Calculated values of Young's modulus and maximum zone-centre phonon frequency without LO shift for 7 crystals of space group P-3m1 follow. Method: r2SCAN, program: unnamed code.

```
crystal	Young's modulus (GPa)	max. phonon at Γ, no LO shift (cm⁻¹)
Mg2GeO4	172.4	802.34
Ba3ZrHf2O9	263.3	790.88
AlCu2Ag	117.3	323.16
NiPdSn2	115.8	238.69
PdPtSn2	107.5	205.59
In2CuAu	49.8	201.01
BaCd2As2	74.7	162.56
```

Of all entries, Ba3ZrHf2O9 reaches the highest Young's modulus (263.3 GPa), while In2CuAu has the lowest (49.8 GPa). Where the Young's modulus is higher, the maximum zone-centre phonon frequency without LO shift is usually higher too. Compare Ba3ZrHf2O9 with Mg2GeO4: Young's modulus 263.3 GPa and 172.4 GPa, maximum zone-centre phonon frequency without LO shift 790.88 cm⁻¹ and 802.34 cm⁻¹. Here the higher Young's modulus comes with the lower maximum zone-centre phonon frequency without LO shift.